Table of crystals that contain titanium with density and mean nearest-neighbour distance

10 crystals that contain titanium, each with its density and mean nearest-neighbour distance. The numbers come from my PBE calculations in the unnamed plane-wave code.

```
crystal     structure  density (g/cm³)  mean nearest-neighbour distance (Å)
Ti4Al2CN        P-3m1            4.139                                 2.28
Ti3VSi4          Pmmm            4.476                                 2.58
LiTi2Ag          P4mm            5.024                                 2.78
HfTi2VO8         Pmmm            5.653                                 1.97
Ti3MoCN          Imm2            5.703                                 2.05
HfTiAlCuO6         R3            6.484                                 1.93
Ba2TiPbO6       Fm-3m            7.153                                 2.20
Ti4Mn2BeOs     P4/mmm            7.622                                 2.60
PbTiO3            R3m            7.775                                 1.99
Ti3Pd5         P4/mmm            8.934                                 2.68
```

There is no obvious link between the mean nearest-neighbour distance and the density in these data. Of all entries, LiTi2Ag has the largest mean nearest-neighbour distance (2.78 Å) and HfTiAlCuO6 the smallest (1.93 Å).